Below are 11 point defects in crystals that contain aluminium. Their distance to the site's neighbours, maximum atomic spin moment and change in volume per atom come from calculations with PBEsol, run in VASP 6.6.1.

| crystal | crystal structure | defect | mean distance to neighbours (Å) | max. spin moment of an atom (μB) | change in volume (%) |
|---|---|---|---|---|---|
| V3Al | Pm-3n | Cd-doped, cell of 32 atoms | 2.75 | 0.0 | 1.0 |
| Al2Cu | CdI2 type | Mn-doped, cell of 27 atoms | 2.69 | 2.4 | -0.4 |
| Al2In2Sb3As | Pmm2 | 12.5% Ti | 2.69 | 0.8 | -0.7 |
| AlNi | P3m1 | 8.33% Fe | 2.59 | 2.5 | 0.3 |
| Al2FeIr | Heusler | 6.25% Zn | 2.54 | 0.6 | 0.2 |
| Al4Co3Ir | P4/mmm | 16.7% Mn | 2.46 | 0.6 | 0.7 |
| K2Al2Sb2O7 | P-3m1 | Pb-doped, cell of 26 atoms | 2.10 | 0.2 | 1.6 |
| Al3InO6 | Cm | 8.33% N | 2.05 | 0.4 | 1.2 |
| ScAlGa2O6 | R3 | 16.7% N | 2.04 | 0.5 | 2.4 |
| Al2CoO4 | spinel | Mn-doped, cell of 28 atoms | 1.98 | 4.3 | 0.9 |
| GaAl3N4 | P-43m | 12.5% C | 1.95 | 0.3 | 2.1 |

Most crystals with a larger distance to the site's neighbours have a smaller change in volume per atom. This is a tendency, not a strict rule. Not every pair fits. Compare Cd-doped V3Al (distance to the site's neighbours 2.75 Å, change in volume per atom 1.0 %) with Al2FeIr with 6.25% Zn (distance to the site's neighbours 2.54 Å, change in volume per atom 0.2 %). The distance to the site's neighbours is larger for Cd-doped V3Al, and yet the change in volume per atom is larger. For the change in volume per atom, a mean of 1.5 % holds for the 4 crystals that contain oxygen, and a mean of 0.5 % for the others. The largest change in volume per atom in this set belongs to ScAlGa2O6 with 16.7% N, and the smallest change in volume per atom belongs to Al2In2Sb3As with 12.5% Ti. Their values are 2.4 % and -0.7 %.